Crystals of three elements: calculated mean nearest-neighbour distance, band gap, minimum optical phonon frequency and elastic constant C12

The table below lists the mean nearest-neighbour distance, band gap, minimum optical phonon frequency and elastic constant C12 of 9 crystals of three elements, all calculated with PBE in GPAW.

```
crystal	mean nearest-neighbour distance (Å)	band gap (eV)	min. optical phonon at Γ (cm⁻¹)	C12 (GPa)
Al4PN3 (P-43m)	2.01	0.0	238	113.75
Sc3InC (Pm-3m)	2.46	0.0	137	41.04
Sr2ClF3 (R3m)	2.53	5.8	65	28.02
SrPbF4 (R-3m)	2.55	4.6	61	47.42
PdMoSi (half-Heusler)	2.57	0.0	192	158.84
WMoSi4 (P4/nmm)	2.61	0.0	98	118.61
CaLu2S4 (spinel)	2.70	2.6	50	56.77
LiAgCl2 (P4/mmm)	2.73	1.3	-90	29.69
Pb3SeS2 (P-3m1)	3.02	0.4	29	27.03
```

Across the table, the elastic constant C12 ranges from 27.03 GPa for Pb3SeS2 to 158.84 GPa for PdMoSi. There is a general tendency for the elastic constant C12 to be higher where the minimum optical phonon frequency is higher. A counterexample is Sc3InC, whose minimum optical phonon frequency (137 cm⁻¹) is higher than that of CaLu2S4 (50 cm⁻¹) but whose elastic constant C12 (41.04 GPa) is lower than the value for CaLu2S4 (56.77 GPa). The table lists phonon frequencies, where a negative value marks an imaginary mode. Such a mode shows that the structure as given is not stable.